Table of densities for crystals of two elements

Below are 11 crystals of two elements with their densities. The values come from LDA calculations run in the unnamed plane-wave code. No calculation lies behind the mean atomic mass. It follows directly from the formula.

```
crystal    structure  density (g/cm³)  mean atomic mass (u)
BaF2        fluorite              5.3                  58.4
HgTe          P3_221              9.5                 164.1
TiS2       CdI2 type              3.6                  37.3
PbS           P6_3mc              7.8                 119.6
NaAg       rock salt              4.5                  65.4
LaH3           Fm-3m              5.8                  35.5
PtBi       NiAs type             15.2                 202.0
FePt          P4/mmm             16.0                 125.5
HgSe     zinc blende              8.3                 139.8
CoGe            C2/m              8.8                  65.8
BaSr            Cmmm              3.7                 112.5
```

At one end of the density column stands FePt with 16.0 g/cm³. At the other end stands TiS2 with 3.6 g/cm³. There is a broad trend in the table. A higher density tends to go with a higher mean atomic mass, though not in every case.

LaH3 and BaSr go against this. Although LaH3 has the higher density of the two (5.8 g/cm³ and 3.7 g/cm³), its mean atomic mass of 35.5 u is lower than the 112.5 u of BaSr. On average, the atoms of BaSr weigh more than those of LaH3. It is still the less dense of the two, since each of its atoms occupies 50.7 Å³, while those of LaH3 occupy 10.2 Å³.